This entry collects calculated values of the density and mean nearest-neighbour distance for 9 crystals that contain silicon. All calculations were carried out in VASP 6.6.1 at the PBEsol level.

| crystal | structure | density (g/cm³) | mean nearest-neighbour distance (Å) |
|---|---|---|---|
| Si3Ge3N8 | Pm | 4.316 | 1.762 |
| SiGeSn2 | P2_1/m | 5.074 | 2.499 |
| Si2Sn | I4/mmm | 5.128 | 2.667 |
| VCrSi2 | P2_1 | 5.356 | 2.330 |
| TaNb3Si4C8 | I-4m2 | 5.669 | 1.960 |
| YbSiCO | P3m1 | 6.390 | 1.944 |
| CoPt2Si6 | P-3m1 | 7.746 | 2.361 |
| Zr2Ti2Pt3Si5 | C2 | 8.839 | 2.505 |
| Pd5Pt3Si8 | Pm | 9.487 | 2.428 |

For this set of crystals, knowing the mean nearest-neighbour distance gives little indication of the density. With 2.667 Å, Si2Sn shows the largest mean nearest-neighbour distance of the set, while Si3Ge3N8, with 1.762 Å, shows the smallest. With almost equal mean nearest-neighbour distance, namely 2.330 Å for VCrSi2 and 2.361 Å for CoPt2Si6, the two crystals nevertheless show a clear difference in density: 5.356 g/cm³ and 7.746 g/cm³.